The following data cover 6 films with (010) faces that contain oxygen. For each crystal they give the density of states near the Fermi level, work function and surface energy, calculated with LDA in GPAW.

| crystal | crystal structure | film | DOS within 0.2 eV of the Fermi level (states/eV per atom) | work function (eV) | surface energy (J/m²) |
|---|---|---|---|---|---|
| TiNbO4(010) | Cmmm | 10.0 Å | 0.584 | 4.380 | 0.8 |
| BaSrCuO3(010) | Imm2 | 4.0 Å | 0.711 | 3.447 | 0.9 |
| VRuO4(010) | Cmmm | 9.9 Å | 0.682 | 6.409 | 1.2 |
| VWO4(010) | Cmmm | 10.1 Å | 0.556 | 5.631 | 1.3 |
| TaNbW2O8(010) | Cmmm | 7.0 Å | 0.349 | 5.489 | 1.4 |
| TiO(010) | C2/m | 4.1 Å | 0.518 | 2.969 | 1.5 |

In most cases, a higher density of states near the Fermi level goes with a lower surface energy. BaSrCuO3(010) runs against this tendency when compared with TiNbO4(010). Its density of states near the Fermi level is higher, with 0.711 states/eV per atom as opposed to 0.584 states/eV per atom. Its surface energy, however, is higher, with 0.9 J/m² as opposed to 0.8 J/m². Across the table, the density of states near the Fermi level is highest for BaSrCuO3(010) and lowest for TaNbW2O8(010). The two values are 0.711 states/eV per atom and 0.349 states/eV per atom.